**Computed band gap and effective electron mass for crystals that contain rubidium**

The table that follows gathers 6 crystals that contain rubidium together with their band gap and effective electron mass. The values are not measured but calculated, with LDA as implemented in PySCF 2.15.1. Before these calculations, I relaxed the structures with a different method, PBEsol. I have included the mean atomic mass for reference. It is taken from the formula, not computed.

| crystal | structure | mean atomic mass (u) | band gap (eV) | electron mass (mₑ) |
|---|---|---|---|---|
| Rb2S | antifluorite | 67.7 | 1.8 | 0.31 |
| Cs3Rb3IBr2Cl3 | Cmm2 | 87.3 | 3.9 | 0.29 |
| Rb3AgBr4 | Pm-3m | 85.5 | 1.1 | 0.29 |
| Rb2Se | antifluorite | 83.3 | 1.6 | 0.28 |
| Rb2Te | antifluorite | 99.5 | 1.7 | 0.27 |
| RbPbI2Br | P4/mmm | 125.3 | 1.1 | 0.14 |

The largest effective electron mass in the table belongs to Rb2S and the smallest to RbPbI2Br. On the whole, crystals with a larger effective electron mass have a lower mean atomic mass, although there are exceptions.

I note an exception in Cs3Rb3IBr2Cl3 and Rb2Se. Although Cs3Rb3IBr2Cl3 has a larger effective electron mass (0.29 mₑ) than Rb2Se (0.28 mₑ), its mean atomic mass of 87.3 u is higher than the 83.3 u found for Rb2Se. Going down the group in the series Rb2S 0.31 mₑ, Rb2Se 0.28 mₑ, Rb2Te 0.27 mₑ, I find that the effective electron mass decreases at every step.